For 8 crystals of space group Pnma we calculated the formation energy and mean nearest-neighbour distance with MACE-MPA-0 in MACE, and the table collects the results. We didn't compute the mean atomic mass. It is set by the formula of each crystal.

| crystal | formation energy (eV/atom) | mean atomic mass (u) | mean nearest-neighbour distance (Å) |
|---|---|---|---|
| YPt | −1.2609 | 142 | 2.9065 |
| GeTe | −0.1054 | 100 | 2.8502 |
| Na2Te | −0.9276 | 58 | 3.1197 |
| YAl3Ni | −0.6061 | 46 | 2.5360 |
| FeS | −0.2916 | 44 | 2.2381 |
| MgSnO3 | −2.1713 | 38 | 2.0582 |
| MgGeO3 | −2.1833 | 29 | 1.9425 |
| MgSiO3 | −2.7403 | 20 | 1.8539 |

If you scan the mean nearest-neighbour distance column, the top value belongs to Na2Te with 3.1197 Å and the bottom value to MgSiO3 with 1.8539 Å. As a rough pattern, crystals with a larger mean nearest-neighbour distance also tend to have a higher mean atomic mass, though not every pair follows it. Na2Te and YPt go against the trend. Na2Te has the larger mean nearest-neighbour distance of the two (3.1197 Å versus 2.9065 Å), but its mean atomic mass of 58 u is lower than the 142 u we get for YPt.